**Density, mean nearest-neighbour distance and formation energy for a set of crystals of space group P3m1 that contain sulfur**

The values in the table below are the density, mean nearest-neighbour distance and formation energy of 9 crystals of space group P3m1 that contain sulfur, calculated with PBE+D3(BJ) using the unnamed code.

| crystal | density (g/cm³) | mean nearest-neighbour distance (Å) | formation energy (eV/atom) |
|---|---|---|---|
| Al4In4Te2Se3S3 | 4.47 | 2.56 | -0.51 |
| HfNb2SnS8 | 5.06 | 2.51 | -1.09 |
| Ti4Te3SeS4 | 5.09 | 2.50 | -1.14 |
| Sn4Se3S5 | 5.38 | 2.70 | -0.21 |
| NbSeS | 5.66 | 2.52 | -1.01 |
| ReMo3Se3S5 | 6.63 | 2.44 | -0.73 |
| Ta3RuSeS7 | 7.26 | 2.45 | -0.92 |
| TaW3Te2S6 | 8.57 | 2.48 | -0.73 |
| WSeS | 8.78 | 2.46 | -0.75 |

Sn4Se3S5 comes out with the largest mean nearest-neighbour distance in the table (2.70 Å), and ReMo3Se3S5 with the smallest mean nearest-neighbour distance (2.44 Å). The mean nearest-neighbour distance and the density broadly run against each other here, so that a larger mean nearest-neighbour distance usually comes with a lower density.

Sn4Se3S5 and HfNb2SnS8 go against the trend. With a mean nearest-neighbour distance of 2.70 Å, Sn4Se3S5 lies above HfNb2SnS8 at 2.51 Å, while its density is higher, at 5.38 g/cm³ against 5.06 g/cm³. I also found NbSeS and Ti4Te3SeS4 running the other way. The mean nearest-neighbour distance of NbSeS is larger than that of Ti4Te3SeS4, 2.52 Å versus 2.50 Å, and yet the density of NbSeS is higher, at 5.66 g/cm³ versus 5.09 g/cm³.